## Table of crystals that contain selenium with Poisson's ratio, maximum zone-centre phonon frequency without LO shift and mean nearest-neighbour distance

For 6 crystals that contain selenium I calculated the Poisson's ratio, maximum zone-centre phonon frequency without LO shift and mean nearest-neighbour distance with PBE+D3(BJ), using Quantum ESPRESSO, and collected the results in the table below. The mean atomic mass isn't a calculated result. It follows directly from the chemical formula.

| crystal | structure | mean atomic mass (u) | Poisson's ratio | max. phonon at Γ, no LO shift (cm⁻¹) | mean nearest-neighbour distance (Å) |
|---|---|---|---|---|---|
| Al2SeS | P-6m2 | 41.25 | 0.251 | 483.20 | 2.38 |
| P2Se3 | R-3m | 59.77 | 0.215 | 364.42 | 2.55 |
| GeSeS | P3m1 | 61.22 | 0.267 | 350.41 | 2.48 |
| Sb2Se3 | R-3m | 96.09 | 0.236 | 206.23 | 2.84 |
| Sb2TeSeS | R3m | 96.43 | 0.239 | 228.20 | 2.87 |
| Cs2HgSe | Heusler | 136.35 | 0.274 | 77.68 | 3.70 |

As a rough rule, crystals with a larger mean nearest-neighbour distance here also tend to have a higher mean atomic mass, though not in every case. Compare P2Se3 with GeSeS. Although P2Se3 has the larger mean nearest-neighbour distance, 2.55 Å against 2.48 Å, its mean atomic mass of 59.77 u is lower than that of GeSeS, 61.22 u. If you sort by mean nearest-neighbour distance, Cs2HgSe comes out on top with 3.70 Å and Al2SeS at the bottom with 2.38 Å.